Maximum atomic spin moment and change in volume per atom: values for point defects in crystals that contain lutetium

For each of 15 point defects in crystals that contain lutetium, the table records the maximum atomic spin moment and change in volume per atom as calculated with PBE in VASP 6.6.1.

```
crystal,crystal structure,defect,max. spin moment of an atom (μB),change in volume (%)
NaLuO2,I4_1/amd,"Pb-doped, cell of 32 atoms",0.3,4.52
LuAl2GaO6,R3,"Cd-doped, cell of 40 atoms",0.1,2.92
LuFe2,cubic Laves,25% Cu,1.9,2.40
LuBO3,R-3c,"Si-doped, cell of 30 atoms",0.2,2.11
Cs2LiLuCl6,Fm-3m,"Ce-doped, cell of 40 atoms",1.0,1.86
LuAl3O6,R3,"Hg-doped, cell of 40 atoms",0.1,0.48
RbLuSe2,R-3m,"As-doped, cell of 28 atoms",0.3,0.47
LuF3,P-3m1,"Cd-doped, +1.2% biaxial strain in the (0001) plane, cell of 36 atoms",0.1,0.31
LaLuSO2,P3m1,"Sr-doped, +1.5% biaxial strain in the (0001) plane, cell of 35 atoms",0.1,0.12
LuY2ScO6,R3,"Cd-doped, cell of 40 atoms",0.1,0.05
LuAl2BiO6,R3,"Sn-doped, cell of 40 atoms",0.3,-0.38
LuYO3,P3m1,11.1% Zr,0.5,-0.43
LaLuY2O6,P3m1,"Zr-doped, cell of 30 atoms",0.3,-1.01
LuAlO3,R3m,"Zn-doped, cell of 35 atoms",0.1,-1.81
LuBi2ClO4,P4/mmm,25% Ti,0.7,-3.25
```

In this table the largest change in volume per atom belongs to Pb-doped NaLuO2 (4.52 %) and the smallest to LuBi2ClO4 with 25% Ti (-3.25 %). Within this set, knowing the change in volume per atom of a crystal says little about its maximum atomic spin moment.